The effective electron mass and maximum atomic spin moment of 7 crystals that contain vanadium were calculated with r2SCAN, using the unnamed plane-wave code, and are collected in the table.

```
crystal,structure,electron mass (mₑ),max. spin moment of an atom (μB)
Mg4VO5,I4/m,0.366,2.36
Mg2VO3,Immm,0.389,2.28
Mg2VO3,C2/m,0.414,2.28
MgVO2,C2/m,1.212,2.28
Zr2NbVO8,I-4,1.418,1.49
TaVO4,Cmc2_1,1.524,1.52
MgVO3,Cmcm,2.337,0.79
```

The maximum atomic spin moment tends to fall as the effective electron mass rises. Compare TaVO4 with Zr2NbVO8: the effective electron mass is 1.524 mₑ and 1.418 mₑ respectively, so TaVO4 has the larger effective electron mass, yet its maximum atomic spin moment is larger (1.52 μB against 1.49 μB).